## Table of elastic constant C13, shear modulus, transverse speed of sound and maximum zone-centre phonon frequency without LO shift for crystals of space group P4/mmm

For 13 crystals of space group P4/mmm, the table gives the elastic constant C13, shear modulus, transverse speed of sound and maximum zone-centre phonon frequency without LO shift as calculated with SevenNet-l3i5 in SevenNet 0.13.0.

| crystal | C13 (GPa) | shear modulus (GPa) | transverse speed of sound (km/s) | max. phonon at Γ, no LO shift (cm⁻¹) |
|---|---|---|---|---|
| NbCo2Ru | 164.80 | 38.9 | 1.99 | 229 |
| NbV3 | 143.44 | 40.8 | 2.43 | 232 |
| Ba2TaCoO6 | 75.70 | 67.7 | 3.04 | 646 |
| LaAl2BiO6 | 148.94 | 110.4 | 3.84 | 681 |
| MnZn2Cu | 97.72 | 32.4 | 2.03 | 240 |
| Sr3Zr2SnO9 | 74.13 | 86.4 | 4.00 | 743 |
| MnFe2Ni9 | 141.05 | 76.0 | 2.96 | 273 |
| ZrAl6W | 81.92 | 43.6 | 2.79 | 346 |
| TiTaMo6 | 187.86 | 40.6 | 1.98 | 216 |
| TaNbN2 | 219.58 | 31.4 | 1.65 | 495 |
| BaSrTi2S6 | 52.39 | 31.8 | 2.89 | 418 |
| TaCo2Rh | 183.27 | 58.9 | 2.15 | 227 |
| NbRuPb2O6 | 103.58 | 62.9 | 2.68 | 693 |

TaNbN2 tops the table in elastic constant C13 with 219.58 GPa, while BaSrTi2S6 is at the bottom with 52.39 GPa. Where the elastic constant C13 is higher, the transverse speed of sound is usually lower. LaAl2BiO6 goes against this: its elastic constant C13 is higher than that of MnZn2Cu (148.94 GPa against 97.72 GPa), yet its transverse speed of sound is higher (3.84 km/s against 2.03 km/s). A further exception: with 75.70 GPa against 52.39 GPa, Ba2TaCoO6 has a higher elastic constant C13 than BaSrTi2S6, yet a higher transverse speed of sound (3.04 km/s against 2.89 km/s). Averaged over the 4 crystals that contain tantalum, the elastic constant C13 is 166.60 GPa. For the others it is 112.00 GPa.